The following table contains the density, mean nearest-neighbour distance and maximum atomic spin moment of 8 crystals of space group P3m1 that contain oxygen. These values were obtained by calculation with PBE, run in CP2K. The mean atomic mass given in the table was not a result of the calculations but followed from the chemical formula.

\begin{tabular}{lrrrr}
\hline
crystal & density (g/cm³) & mean nearest-neighbour distance (Å) & mean atomic mass (u) & max. spin moment of an atom (μB) \\
\hline
MnZnTeO & 5.23 & 2.200 & 65.98 & 4.873 \\
LaTiBi2O6 & 7.76 & 2.278 & 70.07 & 0.909 \\
MnZnSO & 4.16 & 2.116 & 42.09 & 4.833 \\
ZnCoO2 & 5.28 & 1.994 & 39.08 & 2.653 \\
GaCuO2 & 5.39 & 1.934 & 41.32 & 0.198 \\
BaSrMnSnO6 & 5.28 & 2.121 & 49.46 & 2.919 \\
Mn2TeO & 5.26 & 2.200 & 63.37 & 4.746 \\
LaLu2TiO6 & 7.94 & 2.217 & 63.27 & 1.061 \\
\hline
\end{tabular}

No crystal in the table exceeded LaTiBi2O6 in mean nearest-neighbour distance (2.278 Å), and none fell below GaCuO2 (1.934 Å). The mean atomic mass and the mean nearest-neighbour distance generally rose together: a higher mean atomic mass mostly went with a larger mean nearest-neighbour distance. One exception was MnZnTeO, whose mean atomic mass of 65.98 u was higher than the 63.27 u of LaLu2TiO6, while its mean nearest-neighbour distance, 2.200 Å, was smaller than that of LaLu2TiO6, 2.217 Å. Whether every one of these crystals could be synthesised was not addressed by the calculations. Some were known only as hypothetical structures.